Calculated formation energy and volume per atom of crystals of three elements

Using SIESTA 5.4.2, the formation energy and volume per atom of 13 crystals of three elements were calculated with PBE. The results are tabulated below. The mean atomic mass is derived from the chemical formula rather than from the calculations.

| crystal | formation energy (eV/atom) | mean atomic mass (u) | volume per atom (Å³) |
|---|---|---|---|
| CsPbBr3 (cubic perovskite) | -1.54 | 116 | 43.2 |
| Sr3Ca3Hg4 (Amm2) | -0.61 | 119 | 31.6 |
| Mg6AlSn (P-6m2) | -0.06 | 36 | 22.1 |
| NiAu2Sn3 (R-3c) | -0.07 | 135 | 21.6 |
| HfTiO4 (Pmc2_1) | -3.22 | 48 | 18.8 |
| Na5In3O4 (Cmmm) | -0.97 | 44 | 17.9 |
| HfCrMo2 (P2/m) | 0.15 | 106 | 16.1 |
| Cu2AgPd (P4/mmm) | -0.04 | 85 | 14.2 |
| Ta2VSi6 (C222) | -0.47 | 65 | 14.1 |
| NiCu2Ag (P2/m) | 0.18 | 73 | 13.2 |
| LiWO3 (cubic perovskite) | -2.08 | 48 | 11.9 |
| Mn6PtIr (P-6m2) | -0.16 | 90 | 11.8 |
| Ta2MoN3 (P-6m2) | -1.04 | 83 | 10.7 |

The volume per atom is largest for CsPbBr3 and smallest for Ta2MoN3, with values of 43.2 Å³ and 10.7 Å³ respectively. No clear relation between the mean atomic mass and the volume per atom is seen in this table.